# Results for crystals of space group P-3m1: elastic constant C12 and density

For 16 crystals of space group P-3m1 I computed the elastic constant C12 and density with PET-OMat-S in UPET 0.3.1. The table gives the results. The mean atomic mass is not a calculated result but follows from the formula.

```
crystal,C12 (GPa),density (g/cm³),mean atomic mass (u)
Sr3SeS2,23.0,3.88,67.66
Na2CoGeO4,42.7,3.90,30.19
Zn2SnS3,51.0,4.98,57.61
Mg3P2,52.0,2.28,26.97
Ni2Bi3,56.8,10.70,148.87
YTaBe2Si2,56.9,6.40,57.34
CuPd3Sn4,80.0,8.74,107.21
KEuPt2As2,83.4,8.11,121.84
Hf5TaSi2C4,105.6,11.38,98.13
MgNi2O3,108.8,5.54,31.61
Fe3Pd,116.5,9.50,68.49
Fe2Co3Ge,118.2,8.56,60.19
Ta4V6SiPb,126.7,11.16,105.39
InFe2Rh3,130.8,10.04,89.21
Ta5AlC6,175.3,12.59,83.65
Ta2Mo,179.0,14.59,152.62
```

The elastic constant C12 ranges from 23.0 GPa for Sr3SeS2 to 179.0 GPa for Ta2Mo. The elastic constant C12 and the density tend to go together: a higher elastic constant C12 mostly comes with a higher density. An exception to this tendency: MgNi2O3 has an elastic constant C12 of 108.8 GPa, above the 56.8 GPa of Ni2Bi3, but its density (5.54 g/cm³) is lower than that of Ni2Bi3 (10.70 g/cm³). I find a further exception in Hf5TaSi2C4 and Fe2Co3Ge. For Hf5TaSi2C4 I get an elastic constant C12 of 105.6 GPa and a density of 11.38 g/cm³, whereas Fe2Co3Ge, with the higher elastic constant C12 of 118.2 GPa, has a density of 8.56 g/cm³, which is lower. Split by whether they contain tantalum, the crystals give mean elastic constants C12 of 128.7 GPa (the 5 that do) and 78.5 GPa (the rest).